This table covers 7 crystals of space group P-6m2. The columns give band gap and mean nearest-neighbour distance, calculated with PBEsol+D3(BJ) in SIESTA. The column for mean atomic mass is not a result of the calculations. It is taken from the formula.

```
crystal   mean atomic mass (u)  band gap (eV)  mean nearest-neighbour distance (Å)
NaCdCO3F                 30.63           2.26                                 1.73
KCdCO3F                  32.93           2.07                                 1.76
Mg2BrCl3                 39.14           2.72                                 2.45
RbCdCO3F                 39.55           1.86                                 1.79
CsCdCO3F                 46.33           1.63                                 1.84
Ga2SeS                   62.62           1.08                                 2.40
Ga2TeSe                  86.50           0.19                                 2.50
```

Ga2TeSe has the largest mean nearest-neighbour distance in the table, 2.50 Å. The smallest mean nearest-neighbour distance belongs to NaCdCO3F, with 1.73 Å. A larger mean nearest-neighbour distance mostly goes with a higher mean atomic mass. Mg2BrCl3 does not follow this. Its mean nearest-neighbour distance is larger than that of CsCdCO3F, 2.45 Å against 1.84 Å. Yet its mean atomic mass is lower: 39.14 u against 46.33 u. Going down the group, the mean nearest-neighbour distance rises steadily: NaCdCO3F 1.73 Å, KCdCO3F 1.76 Å, RbCdCO3F 1.79 Å, CsCdCO3F 1.84 Å.